Computed maximum gap near the Fermi level, change in volume per atom and distance to the site's neighbours for point defects in crystals that contain silicon

The table lists the maximum gap near the Fermi level, change in volume per atom and distance to the site's neighbours of 6 point defects in crystals that contain silicon, calculated with PBE in GPAW 26.7.0.

| crystal | crystal structure | defect | max. gap near the Fermi level (eV) | change in volume (%) | mean distance to neighbours (Å) |
|---|---|---|---|---|---|
| SiGe2 | C2/m | B-doped, cell of 24 atoms | 0.32 | -4.20 | 2.154 |
| SiGe | zinc blende | 3.7% As | 0.38 | 0.21 | 2.474 |
| Si5Ge3 | Cmm2 | 2.5% Ga | 0.37 | 0.31 | 2.445 |
| SiC | wurtzite | As-doped, +1.5% biaxial strain in the (0001) plane, cell of 36 atoms | 1.80 | 1.69 | 2.242 |
| Si | diamond | In-doped, cell of 32 atoms | 0.46 | 1.77 | 2.548 |
| TiSiC2 | P6_3mc | 25% Sb | 0.41 | 6.22 | 2.149 |

The largest distance to the site's neighbours in the table belongs to In-doped Si (2.548 Å), the smallest distance to the site's neighbours to TiSiC2 with 25% Sb (2.149 Å). Compared across the table, maximum gap near the Fermi level and distance to the site's neighbours follow no evident pattern.